Each row of the table is one of 13 crystals that contain selenium, and the columns give the transverse speed of sound, bulk modulus and Young's modulus. These numbers were not measured but calculated, with MACE-MPA-0 in MACE.

\begin{tabular}{lrrrr}
\hline
crystal & structure & transverse speed of sound (km/s) & bulk modulus (GPa) & Young's modulus (GPa) \\
\hline
In2SeS & P4/mmm & 1.675 & 27.86 & 40.61 \\
HfSn3Se8 & R-3m & 1.686 & 28.41 & 41.10 \\
MnCdTeSe & I-4m2 & 1.587 & 38.68 & 33.82 \\
MgZnCdHgSe4 & Pm & 1.733 & 43.70 & 42.95 \\
HfTi3Se8 & C2/m & 2.414 & 43.94 & 80.34 \\
HfTiSe4 & Pc & 1.915 & 45.35 & 63.83 \\
CaCu2GeSe2S2 & C2 & 1.596 & 46.58 & 30.28 \\
CuGeBiSe & R3m & 1.495 & 46.78 & 40.07 \\
Zn4Te2SeS & P3m1 & 2.009 & 48.31 & 53.53 \\
MgCd2SeS2 & P3m1 & 1.919 & 48.43 & 40.88 \\
BeHg2SeS2 & P3m1 & 1.452 & 51.67 & 38.17 \\
Mn5CuSe6 & R-3 & 1.837 & 56.36 & 51.95 \\
PdPt3Te5Se3 & R3 & 1.646 & 74.35 & 68.52 \\
\hline
\end{tabular}

In this table, a higher Young's modulus mostly comes with a higher transverse speed of sound. We should read this as a tendency, since not every pair of crystals follows it. One exception is given by PdPt3Te5Se3 and MgCd2SeS2, with values of Young's modulus of 68.52 GPa and 40.88 GPa and values of transverse speed of sound of 1.646 km/s and 1.919 km/s. Here the crystal with the higher Young's modulus, PdPt3Te5Se3, has the lower transverse speed of sound. The crystal with the highest Young's modulus is HfTi3Se8 (80.34 GPa), and the one with the lowest Young's modulus is CaCu2GeSe2S2 (30.28 GPa).